**Outward shift of the neighbours, maximum shift of a host atom, defect formation energy and maximum gap near the Fermi level of point defects in crystals that contain sulfur**

We calculated the outward shift of the neighbours, maximum shift of a host atom, defect formation energy and maximum gap near the Fermi level of 8 point defects in crystals that contain sulfur with r2SCAN+rVV10 in VASP 6.6.1, and the results are listed below.

```
crystal	crystal structure	defect	mean outward shift of neighbours (Å)	max. shift of a host atom (Å)	defect formation energy (eV)	max. gap near the Fermi level (eV)
W2Te2SeS	P3m1	S-on-Se antisite, cell of 24 atoms	0.0	0.03	-0.442	0.57
GeSnTeS	R3m	Ge-on-Sn antisite, cell of 28 atoms	-0.2	0.17	0.548	0.53
CdPbSeS	R3m	S vacancy, cell of 27 atoms	0.0	0.20	2.932	0.68
PtSnSe2S2	Pm	Pt-on-Se antisite (next to 2 Pt and 1 Sn), cell of 24 atoms	-0.1	0.22	1.530	0.86
ZrSnS4	P2/m	S vacancy (next to 2 Sn and 1 Zr), cell of 23 atoms	0.2	0.44	1.719	0.68
MnC2S2N2	P-1	N-on-C antisite, cell of 28 atoms	0.2	0.52	0.705	1.08
NiPS3	C2/m	S-on-Ni antisite, cell of 30 atoms	0.2	0.57	3.596	0.68
ZrPtTeS3	P3m1	Zr vacancy, cell of 23 atoms	0.1	0.64	8.815	0.57
```

- As a rule of thumb, the maximum shift of a host atom tends to be larger where the defect formation energy is higher. There are exceptions.
- Not every crystal fits, though. The S vacancy in CdPbSeS has a higher defect formation energy than the N-on-C antisite in MnC2S2N2 (2.932 eV against 0.705 eV), yet a smaller maximum shift of a host atom (0.20 Å against 0.52 Å).
- No crystal here goes above the maximum shift of a host atom of the Zr vacancy in ZrPtTeS3, which is 0.64 Å, or below that of the S-on-Se antisite in W2Te2SeS, which is 0.03 Å.

We treat the defects as neutral, with energies given for exchange of atoms with the pure elements.